# Calculated electronic permittivity and effective hole mass of crystals of three elements

The 8 crystals of three elements in the table below were calculated with PBE in VASP 6.6.1, and for each we give the electronic permittivity and effective hole mass. We used structures that had previously been relaxed with PBEsol.

| crystal | structure | electronic relative permittivity | hole mass (mₑ) |
|---|---|---|---|
| Sc2InN3 | P-3m1 | 9.386 | 0.404 |
| Sc2AlN3 | P-3m1 | 9.284 | 0.435 |
| B3P2N | Cmc2_1 | 8.518 | 0.573 |
| Cs2PdC2 | P-3m1 | 5.332 | 0.598 |
| Sc2GaN3 | P-3m1 | 9.598 | 0.705 |
| Al3InN4 | P3m1 | 5.305 | 0.733 |
| Cs2BrCl | P4/mmm | 3.023 | 1.017 |
| YInO3 | R3c | 4.422 | 2.071 |

Of all the entries, Sc2GaN3 reaches the highest electronic permittivity (9.598), while Cs2BrCl has the lowest electronic permittivity (3.023). The effective hole mass and the electronic permittivity largely run against each other here: a larger effective hole mass usually comes with a lower electronic permittivity. The trend does not hold for Sc2GaN3 and Sc2AlN3. Although the effective hole mass of Sc2GaN3 is larger (0.705 mₑ versus 0.435 mₑ), its electronic permittivity (9.598) is higher than that of Sc2AlN3 (9.284). Averaged over the 5 crystals that contain nitrogen, the electronic permittivity is 8.418. For the remaining crystals it is 4.259. Replacing one element by the one below it in the same group does not shift the electronic permittivity the same way each time, as Sc2AlN3 9.284, Sc2GaN3 9.598, Sc2InN3 9.386 shows.